# Survey of maximum atomic spin moment and density of states near the Fermi level across point defects in crystals that contain iron

We consider 16 point defects in crystals that contain iron. Their maximum atomic spin moment and density of states near the Fermi level were computed in SIESTA at the LDA level and are listed below. The structures used here come from an earlier relaxation with PBEsol.

| crystal | crystal structure | defect | max. spin moment of an atom (μB) | DOS within 0.4 eV of the Fermi level (states/eV per atom) |
|---|---|---|---|---|
| Cr2FeS4 | spinel | Ti-doped, cell of 28 atoms | 2.75 | 0.7 |
| LiFeP | P4/nmm | 12.5% Cr | 0.72 | 0.6 |
| Fe6Co2Ni3Pt | Amm2 | 16.7% Ru | 2.51 | 1.2 |
| Fe3Co4Ni5 | Pmm2 | 25% Au | 2.78 | 0.9 |
| FeNiB2 | I-4m2 | 25% Cu | 0.50 | 0.6 |
| Sr2TiFeO6 | P4/mmm | Pt-doped, cell of 40 atoms | 2.92 | 0.2 |
| Mn3Fe3Co2 | P-4m2 | 16.7% Ni | 2.54 | 1.3 |
| Fe3Co | R-3m | 20% Ni | 2.38 | 1.0 |
| Fe3Co2Ni3 | P-4m2 | 16.7% Zn | 2.57 | 1.0 |
| FeCoNiPt | P2/m | 25% Zn | 2.77 | 1.0 |
| KFeF3 | I4/mcm | K vacancy, cell of 29 atoms | 3.78 | 0.7 |
| Cr4FeCuS8 | F-43m | 6.25% P | 2.83 | 0.7 |
| FeAgO2 | R-3m | 25% Mn | 2.28 | 0.6 |
| FeCo3Ni3Pt | Pmm2 | 16.7% Ir | 2.64 | 1.3 |
| Fe5Co4Ni | Cmmm | 20% Mn | 2.97 | 0.9 |
| FeNi5Pt2 | P4/mmm | 5% Pd | 2.81 | 1.3 |

The maximum atomic spin moment reaches its maximum for the K vacancy in KFeF3 and its minimum for FeNiB2 with 25% Cu. The two values are 3.78 μB and 0.50 μB. No clear connection between the maximum atomic spin moment and the density of states near the Fermi level can be seen here.